Calculations with PET-OMat-S in UPET gave the density and mean nearest-neighbour distance listed here. The table holds 7 crystals of space group Cm that contain sulfur. Unlike the other columns, the mean atomic mass is not computed. The formula gives it.

```
crystal	mean atomic mass (u)	density (g/cm³)	mean nearest-neighbour distance (Å)
MgCu5S6	45	3.999	2.272
AlGaW2S8	60	5.192	2.336
Zn3CdSeS3	60	4.463	2.403
Mg2Zn2SeS3	44	3.269	2.404
Ge5Te4S	91	5.559	2.735
Hg6Te5S	156	7.370	2.786
Na2BiSbTeS3	75	4.758	2.831
```

Sort the crystals by mean nearest-neighbour distance. The mean atomic mass then mostly rises along the list. So a larger mean nearest-neighbour distance tends to go with a higher mean atomic mass. Compare Mg2Zn2SeS3 with AlGaW2S8. Mg2Zn2SeS3 has the larger mean nearest-neighbour distance: 2.404 Å against 2.336 Å. Its mean atomic mass is lower, though: 44 u against 60 u. The mean nearest-neighbour distance ranges from 2.272 Å for MgCu5S6 to 2.831 Å for Na2BiSbTeS3.